### Exercise: comparing outward shift of the neighbours, maximum shift of a host atom, defect formation energy and density of states near the Fermi level across point defects in crystals that contain cobalt

We start from a table of 7 point defects in crystals that contain cobalt. For each one it gives the outward shift of the neighbours, maximum shift of a host atom, defect formation energy and density of states near the Fermi level, as calculated with PBE in VASP 6.6.1.

```
crystal,crystal structure,defect,mean outward shift of neighbours (Å),max. shift of a host atom (Å),defect formation energy (eV),DOS within 0.4 eV of the Fermi level (states/eV per atom)
CoNiB2,Amm2,"Co vacancy, cell of 23 atoms",0.02,0.119,1.67,0.5
CoNi3Si8,Cmmm,"Si-on-Ni antisite (site 1 of 2), cell of 24 atoms",0.08,0.087,3.04,0.3
TiCrCo4,F-43m,"Ti-on-Co antisite, cell of 24 atoms",0.02,0.099,-0.16,1.4
TaCo6Mo,P4/mmm,"Co vacancy (next to 8 Co and 4 Mo), cell of 31 atoms",-0.02,0.059,2.14,0.9
CoAuAs2,P-3m1,"As vacancy, cell of 35 atoms",0.12,0.261,1.05,0.7
TiAl5CoMo,P4/mmm,"Ti vacancy, cell of 31 atoms",-0.03,0.131,2.17,0.7
CoIr,R-3m,"Co-on-Ir antisite, −1.5% biaxial strain in the (0001) plane, cell of 32 atoms",-0.03,0.034,-0.26,1.4
```

If we order the crystals by density of states near the Fermi level, the defect formation energy mostly falls along the list. Check the Co vacancy in TaCo6Mo and the As vacancy in CoAuAs2 for yourself. The Co vacancy in TaCo6Mo has the higher density of states near the Fermi level (0.9 states/eV per atom, against 0.7 states/eV per atom for the As vacancy in CoAuAs2), yet its defect formation energy (2.14 eV) is higher than that of the As vacancy in CoAuAs2 (1.05 eV).

We consider neutral defects only, with energies given for atoms exchanged with the pure elements.